# Results for crystals of space group Pm that contain oxygen: minimum direct gaps

Using Quantum ESPRESSO at the PBE+D3(BJ) level, we obtain the minimum direct gaps of 8 crystals of space group Pm that contain oxygen, listed in the table. We first relax all structures with PBEsol and then run the calculations on them. We take the mean atomic mass directly from the formula, not from the calculations.

| crystal | minimum direct gap (eV) | mean atomic mass (u) |
|---|---|---|
| Zn3CdO4 | 0.4 | 47 |
| MgZnCd2O4 | 0.6 | 47 |
| MgZn2CdO4 | 0.9 | 41 |
| MgZn7O8 | 1.1 | 38 |
| NaTlH2O2 | 2.4 | 44 |
| RbNaH2O2 | 2.7 | 24 |
| CsNaH2O2 | 2.7 | 32 |
| KNaH2O2 | 3.0 | 16 |

The largest value of the minimum direct gap belongs to KNaH2O2 (3.0 eV) and the smallest to Zn3CdO4 (0.4 eV). The table shows a tendency for the mean atomic mass to decrease as the minimum direct gap increases. A case that does not fit is the comparison of NaTlH2O2 (minimum direct gap 2.4 eV, mean atomic mass 44 u) with MgZn2CdO4 (minimum direct gap 0.9 eV, mean atomic mass 41 u), where the larger minimum direct gap is accompanied by a higher mean atomic mass. Grouping the 4 crystals that contain zinc gives a mean minimum direct gap of 0.8 eV. Outside this group the mean is 2.7 eV.